The table below lists the band gap, electron affinity and ionisation energy of 7 films that contain arsenic. All values were calculated with PBE+D3 in SIESTA 5.4.2. Before these calculations, the structures were relaxed with a different method, PBE.

```
crystal             crystal structure    film  band gap (eV)  electron affinity (eV)  ionisation energy (eV)
AlGa3Sb2As2(11-20)               P3m1   8.4 Å           1.13                   3.725                   4.856
AlGaInAs3(010)                     Cm   8.3 Å           1.33                   3.696                   5.030
GaInAsP(11-20)                   P3m1   8.3 Å           1.52                   3.627                   5.149
Al3As2P(11-20)                   P3m1   6.0 Å           0.31                   4.931                   5.236
Ga5As3P2(11-20)                   R3m   4.0 Å           1.79                   3.462                   5.249
Al2AsP(11-20)                    P3m1   7.9 Å           1.85                   3.708                   5.563
Mg2As2O7(110)                    C2/m  10.4 Å           3.19                   4.111                   7.301
```

In most cases, a larger band gap goes together with a higher ionisation energy. A comparison of AlGaInAs3(010) with Al3As2P(11-20) runs against this tendency: AlGaInAs3(010) has a larger band gap (1.33 eV against 0.31 eV), and yet its ionisation energy, 5.030 eV, is lower than the 5.236 eV of Al3As2P(11-20). Among the crystals in the table, Mg2As2O7(110) has the largest band gap (3.19 eV) and Al3As2P(11-20) has the smallest band gap (0.31 eV). Averaged over the 4 crystals that contain aluminium, the band gap is 1.16 eV. For the others, the mean is 2.17 eV.